Below are the mean nearest-neighbour distance, formation energy and density of 17 crystals that contain tungsten. They come from r2SCAN calculations in VASP.

| crystal | structure | mean nearest-neighbour distance (Å) | formation energy (eV/atom) | density (g/cm³) |
|---|---|---|---|---|
| TaW7 | Cmmm | 2.74 | −0.030 | 18.84 |
| TaW12Mo | P-1 | 2.74 | −0.036 | 18.33 |
| W2B | Pbcn | 2.14 | −0.098 | 16.04 |
| WMoSbAsP2 | Cm | 2.42 | −0.128 | 8.70 |
| Pt2W | I4/mmm | 2.74 | −0.209 | 20.44 |
| Hf2W3Si10 | C2/m | 2.62 | −0.264 | 9.14 |
| Pt2WMo | Pmm2 | 2.74 | −0.299 | 18.25 |
| Ti4NbW2MoSi8 | Amm2 | 2.58 | −0.328 | 6.82 |
| WP | NiAs type | 2.46 | −0.335 | 12.34 |
| TaWSi | Ima2 | 2.56 | −0.364 | 14.27 |
| Zn3WN4 | Pmn2_1 | 1.93 | −0.442 | 7.39 |
| Nb3WC2 | Cm | 2.16 | −0.502 | 9.88 |
| Pt2WSi3 | Pmc2_1 | 2.44 | −0.553 | 12.34 |
| Ta3W3N4 | P4mm | 2.19 | −0.759 | 16.34 |
| WSnO5 | Pmm2 | 1.88 | −1.902 | 6.47 |
| WO2 | P4_2/mnm | 1.97 | −2.017 | 10.78 |
| CsSrNbWO6 | F-43m | 2.18 | −2.602 | 7.40 |

TaW7 has the highest formation energy, −0.030 eV/atom. CsSrNbWO6 has the lowest formation energy, −2.602 eV/atom. Formation energy and mean nearest-neighbour distance mostly rise together. A higher formation energy usually comes with a larger mean nearest-neighbour distance. W2B and TaWSi go against this trend. The formation energy of W2B is higher (−0.098 eV/atom against −0.364 eV/atom). Yet its mean nearest-neighbour distance is smaller: 2.14 Å against 2.56 Å.